**Calculated values of band gap and maximum zone-centre phonon frequency without LO shift: crystals of space group I4mm that contain oxygen**

The following values of band gap and maximum zone-centre phonon frequency without LO shift for 14 crystals of space group I4mm that contain oxygen are calculated, not measured. The calculations used PBEsol as implemented in the unnamed plane-wave code.

| crystal | band gap (eV) | max. phonon at Γ, no LO shift (cm⁻¹) |
|---|---|---|
| VWO5 | 0.00 | 976.70 |
| HfTi2N2O | 0.00 | 651.05 |
| BaAl2Pb3Bi2O12 | 0.00 | 738.42 |
| Ti2SnN2O | 0.00 | 607.81 |
| Na2TlAgO2 | 0.69 | 533.20 |
| BaMg3Nb2Al2O12 | 0.98 | 942.41 |
| BaCa3Nb2Al2O12 | 1.02 | 959.19 |
| BaTa2Al2Pb3O12 | 1.64 | 919.59 |
| WSiO5 | 1.68 | 1084.04 |
| KNa2LiO2 | 1.71 | 849.47 |
| BaPb3O4 | 1.89 | 448.68 |
| WSnO5 | 2.21 | 1015.27 |
| HfTiPb2O6 | 2.25 | 806.56 |
| Mg2ZrTiO6 | 2.88 | 835.10 |

KNa2LiO2 and Mg2ZrTiO6 are well matched in maximum zone-centre phonon frequency without LO shift (849.47 cm⁻¹, 835.10 cm⁻¹) yet far apart in band gap (1.71 eV, 2.88 eV). In this table there is no clear relation between the maximum zone-centre phonon frequency without LO shift and the band gap.